Consider the 12 crystals that contain zinc in the table below, whose elastic constant C13, Poisson's ratio and longitudinal speed of sound have been obtained from PET-MAD-S 1.6 calculations run in UPET.

```
crystal      structure  C13 (GPa)  Poisson's ratio  longitudinal speed of sound (km/s)
ZnHg4S5            R3m      42.55             0.38                                3.35
ZnCdSe2            R3m      36.11             0.33                                3.83
MgZn6HgS8         P3m1      43.75             0.33                                4.91
BaZnPdSb2       P4/nmm      46.36             0.32                                3.57
ZnSiBi2           P3m1      20.75             0.31                                3.14
BaHfZn2         P4/mmm      40.29             0.30                                3.37
Zn5CdTe5S         P3m1      27.95             0.30                                3.74
Zn6CdTe4Se3        R3m      28.67             0.29                                3.84
CaZn3Cu2        P6/mmm      62.84             0.29                                4.47
ZnSiSb2          I-42d      41.98             0.27                                4.35
ZnGeN2             R3m      71.30             0.27                                6.82
Zn2GaPN4           I-4     149.02             0.26                                7.68
```

The elastic constant C13 ranges from 20.75 GPa for ZnSiBi2 up to 149.02 GPa for Zn2GaPN4. Broadly speaking, the crystals with a higher elastic constant C13 are also those with a higher longitudinal speed of sound, though the link is a tendency rather than a rule.

A case that runs against it is ZnHg4S5, whose elastic constant C13 of 42.55 GPa exceeds the 28.67 GPa of Zn6CdTe4Se3, while its longitudinal speed of sound of 3.35 km/s is lower than the value for Zn6CdTe4Se3, 3.84 km/s. A second exception appears when BaZnPdSb2 is compared with ZnSiSb2. BaZnPdSb2 has the higher elastic constant C13 (46.36 GPa against 41.98 GPa), yet its longitudinal speed of sound of 3.57 km/s is lower than the 4.35 km/s found for ZnSiSb2.

It should be kept in mind that such calculations cannot tell us whether every one of these crystals can be made. Some are known only on paper.